Films that contain carbon: density of states near the Fermi level and work function

The following table gathers calculated density of states near the Fermi level and work function for 15 films that contain carbon. The calculations were performed in SIESTA at the WC level. Structural relaxation had been carried out in advance with PBE.

```
crystal           crystal structure                    film  DOS within 0.2 eV of the Fermi level (states/eV per atom)  work function (eV)
ZrTiC2(001)                       –  9 Å, Zr at the surface                                                      0.210               3.426
Si2GeC(11-20)                   R3m                   5.2 Å                                                      0.323               4.766
GeSnC2(11-20)                   R3m                   6.8 Å                                                      0.179               4.275
Zr2HfCN2(010)                  Immm                   6.9 Å                                                      0.231               2.529
TiNbCN(110)                  P4/mmm                   4.4 Å                                                      0.361               3.025
NbAlC2(0001)                      –  9 Å, Al at the surface                                                      0.272               4.957
ScVC2(11-20)                   R-3m                   9.2 Å                                                      0.274               3.317
TiNb3C2N2(11-20)              P-6m2                   6.1 Å                                                      0.560               3.639
ZrHf2C3(10-10)                P-3m1                   8.6 Å                                                      0.637               3.578
Ti3CN2(001)                    Immm                   9.1 Å                                                      0.494               2.769
NbInC2(0001)                      –  9 Å, In at the surface                                                      0.183               3.627
TaNbC2(0001)                      –  9 Å, Ta at the surface                                                      0.381               3.459
MoSi3C4(11-20)                 P3m1                   7.8 Å                                                      0.270               4.748
TaVC2(11-20)                      –   9 Å, V at the surface                                                      0.456               3.939
NbC(0001)                         –  9 Å, Nb at the surface                                                      0.413               3.390
```

The density of states near the Fermi level does not appear to follow the work function in any consistent way here.